# Computed elastic constant C13, bulk modulus and elastic constant C33 of crystals that contain lithium

For 11 crystals that contain lithium, the table reports the elastic constant C13, bulk modulus and elastic constant C33. These are calculated values: UPET 0.3.1 was used with PET-OMAD-S throughout. The column with the mean atomic mass is derived from the formula of each crystal rather than calculated.

```
crystal      structure  C13 (GPa)  bulk modulus (GPa)  C33 (GPa)  mean atomic mass (u)
LiI           wurtzite      11.40                  14         21                    67
LiGaSe2          I-42d      33.15                  37         52                    59
LiIn3As2Se2      P-4m2      30.86                  40         49                    82
SrLi2GeS4        I-42m      29.04                  43         52                    38
Li2ZnSnS4        I-42m      32.82                  44         55                    41
LiBeAs          P4/nmm      18.53                  54         96                    30
Li2Mg3As2S      P4/mmm      28.99                  54         98                    34
LiPtClO6          P312      19.36                  81         67                    37
Li4HgRh2Si         R3m      48.73                  89        154                    58
LiNbO3             R3c      67.73                 111        226                    30
Li2NbVO6           R-3      89.73                 144        266                    25
```

Crystals with a higher elastic constant C33 mostly have a higher bulk modulus as well, though not in every case. Compare Li2Mg3As2S with LiPtClO6. Although Li2Mg3As2S has the higher elastic constant C33 (98 GPa, against 67 GPa for LiPtClO6), its bulk modulus of 54 GPa is lower than the 81 GPa of LiPtClO6. Li2NbVO6 has the highest bulk modulus in this set, 144 GPa, while LiI has the lowest, 14 GPa. If the table is split into the 3 crystals that contain oxygen and the rest, the mean bulk modulus is 112 GPa for the first group and 47 GPa for the second.